9 films with (010) faces that contain oxygen with their surface energy and minimum direct gap, calculated with PBE in VASP.

```
crystal,crystal structure,film,surface energy (J/m²),minimum direct gap (eV)
HfSiO4(010),Cmmm,6.6 Å,0.9,2.134
Al2O3(010),Pnnm,19.4 Å,1.6,3.219
MgZn3O4(010),Cm,8.2 Å,1.0,1.686
Mg2CdO3(010),Immm,9.0 Å,0.6,1.748
SiCO4(010),Cc,7.8 Å,-0.1,5.643
AlInCu2O4(010),C2/m,7.7 Å,0.8,0.225
NbAlO4(010),Cmmm,6.6 Å,0.2,2.883
LaInCu2O4(010),C2/m,9.1 Å,0.6,1.254
BiSbO4(010),Cmmm,14.9 Å,0.3,1.603
```

In this table, surface energy does not follow minimum direct gap in any clear way. SiCO4(010) has the largest minimum direct gap (5.643 eV), and AlInCu2O4(010) has the smallest minimum direct gap (0.225 eV).